The table lists band gaps for 6 crystals of space group Pnma that contain indium, calculated with r2SCAN in VASP 6.6.1. The crystal structures come from an earlier relaxation with PBEsol. Unlike the other values, the mean atomic mass follows directly from the formula.

| crystal | band gap (eV) | mean atomic mass (u) |
|---|---|---|
| Ca2In | 0.000 | 64.99 |
| InPd2 | 0.000 | 109.22 |
| SrInGe | 0.000 | 91.69 |
| ZnIn2O4 | 1.195 | 51.29 |
| In2SnO5 | 1.552 | 53.54 |
| LaInO3 | 3.547 | 60.35 |

Of the crystals listed, 3 contain oxygen. Their mean band gap is 2.098 eV, that of the others 0.000 eV. Crystals with a larger band gap tend to have a lower mean atomic mass. Compare LaInO3 with ZnIn2O4: the band gap of LaInO3 is larger at 3.547 eV (against 1.195 eV), but its mean atomic mass of 60.35 u is higher than the 51.29 u of ZnIn2O4.